Calculated elastic constant C44, elastic constant C12 and formation energy of crystals that contain manganese

The table below lists 8 crystals that contain manganese with their elastic constant C44, elastic constant C12 and formation energy, all calculated with SevenNet-l3i5 in SevenNet.

```
crystal,C44 (GPa),C12 (GPa),formation energy (eV/atom)
V2Mn2SiGe (P4mm),64.0,115.8,-0.31
Mn2AgAuAs2 (P-4m2),2.0,125.3,0.06
MnNi3N (P4/mmm),38.9,122.7,-0.05
MnCoRu2Ge2 (P3m1),41.3,202.7,-0.20
MnCu3N (P4/mmm),33.7,100.5,0.05
Mn2CdS4 (spinel),22.5,62.0,-0.57
TiVMnFe (P4mm),24.4,153.2,-0.36
MnFe3CoNi3 (P-4m2),115.0,81.8,0.00
```

For the elastic constant C44, the range runs from 2.0 GPa for Mn2AgAuAs2 up to 115.0 GPa for MnFe3CoNi3. For this set of crystals, knowing the elastic constant C12 tells us little about the elastic constant C44.

Keep in mind that these calculations say nothing about whether each crystal can actually be made. Some are known only on paper.